## The outward shift of the neighbours, defect formation energy, gap between filled and empty levels and maximum shift of a host atom of oxygen vacancies

Calculations with r2SCAN in VASP 6.6.1 gave the outward shift of the neighbours, defect formation energy, gap between filled and empty levels and maximum shift of a host atom of 7 oxygen vacancies, which are collected in the table below.

| crystal | crystal structure | defect | mean outward shift of neighbours (Å) | defect formation energy (eV) | gap between filled and empty levels (eV) | max. shift of a host atom (Å) |
|---|---|---|---|---|---|---|
| Sc4S3O3 | R32 | O vacancy, cell of 29 atoms | 0.18 | 6.60 | 0.5 | 0.3 |
| Zr2HfTiO8 | Cmm2 | O vacancy (site 2 of 4), cell of 23 atoms | -0.05 | 6.94 | 0.5 | 0.2 |
| ZnCdO2 | R3m | O vacancy (next to 1 Cd and 3 Zn), cell of 27 atoms | -0.01 | 3.53 | 1.1 | 0.5 |
| MgZn5O6 | R3 | O vacancy (site 3 of 4), cell of 23 atoms | -0.13 | 4.77 | 1.9 | 0.2 |
| MgZnO2 | I4_1/amd | O vacancy, cell of 31 atoms | -0.06 | 5.68 | 1.9 | 0.4 |
| Mg2ZnO3 | P2_1/m | O vacancy (next to 3 Mg and 3 Zn), cell of 23 atoms | -0.05 | 5.62 | 2.7 | 0.3 |
| Li2SiO3 | Cmc2_1 | O vacancy (4-fold site), cell of 35 atoms | -0.19 | 6.14 | 4.7 | 0.3 |

The outward shift of the neighbours and the gap between filled and empty levels generally moved in opposite directions: a larger outward shift of the neighbours mostly went with a smaller gap between filled and empty levels. One exception was the O vacancy in ZnCdO2, whose outward shift of the neighbours of -0.01 Å was larger than the -0.05 Å of the O vacancy in Zr2HfTiO8, while its gap between filled and empty levels, 1.1 eV, was larger than that of the O vacancy in Zr2HfTiO8, 0.5 eV. Only neutral defects were considered, and the reference for exchanged atoms was the pure elements.